**Mean nearest-neighbour distance and Debye temperature of crystals that contain hydrogen**

For 8 crystals that contain hydrogen, the table gives the mean nearest-neighbour distance and Debye temperature that PBEsol+D3 calculations in SIESTA yield.

```
crystal  structure  mean nearest-neighbour distance (Å)  elastic Debye temperature (K)
Ca4H7F       P-43m                                2.311                         580.50
Ca4H3F5      P-43m                                2.332                         525.34
NaH      rock salt                                2.367                         517.50
KNa3H4       Pm-3m                                2.511                         431.64
KNaH2       P4/mmm                                2.616                         386.72
K3NaH4       Pm-3m                                2.706                         342.69
KH       rock salt                                2.784                         313.41
Rb4HCl3     P4/mmm                                3.154                         175.54
```

The crystal that comes first by mean nearest-neighbour distance comes last by Debye temperature, and so on through the whole table. The mean nearest-neighbour distance ranges from 2.311 Å for Ca4H7F to 3.154 Å for Rb4HCl3.